The table we put together listed the defect formation energy and density of states near the Fermi level of 9 germanium vacancies, all calculated with PBEsol in Quantum ESPRESSO 7.5.

| crystal | crystal structure | defect | defect formation energy (eV) | DOS within 0.4 eV of the Fermi level (states/eV per atom) |
|---|---|---|---|---|
| Cr6CdGe | Pm-3 | Ge vacancy, cell of 31 atoms | 3.509 | 0.8 |
| HfFeGe | P-62m | Ge vacancy (next to 6 Fe and 3 Hf), cell of 26 atoms | 2.523 | 0.7 |
| W2Ge3 | I4/mmm | Ge vacancy (14-fold site), cell of 24 atoms | 1.859 | 0.6 |
| Pt2Ge | P-62m | Ge vacancy (site 1 of 2), cell of 26 atoms | 1.617 | 0.4 |
| Pt4SiGe | C2/m | Ge vacancy, cell of 23 atoms | 2.407 | 0.3 |
| SiGe2Pb | R3m | Ge vacancy (next to 3 Pb and 1 Si), cell of 27 atoms | 0.061 | 0.3 |
| Ge5Sn | P3m1 | Ge vacancy (site 3 of 5), cell of 23 atoms | 2.230 | 0.2 |
| Si3Ge3C2 | R3m | Ge vacancy (next to 1 C), cell of 31 atoms | −0.577 | 0.2 |
| Si2GeC | Pm | Ge vacancy (site 3 of 3), cell of 23 atoms | 1.171 | 0.2 |

When we lined up density of states near the Fermi level against defect formation energy, the crystals with a higher density of states near the Fermi level mostly had a higher defect formation energy too, though not in every case. The Ge vacancy in SiGe2Pb and the Ge vacancy in Ge5Sn were among the cases that broke the trend. With 0.3 states/eV per atom, the Ge vacancy in SiGe2Pb had a density of states near the Fermi level that was higher than the 0.2 states/eV per atom of the Ge vacancy in Ge5Sn, and still its defect formation energy of 0.061 eV was lower than the 2.230 eV of the Ge vacancy in Ge5Sn. The Ge vacancy in Cr6CdGe stood out with the highest defect formation energy of the set, 3.509 eV, and the Ge vacancy in Si3Ge3C2 with the lowest defect formation energy, −0.577 eV. For the defects, we used neutral charge states and energies relative to the pure elements, with which atoms were exchanged.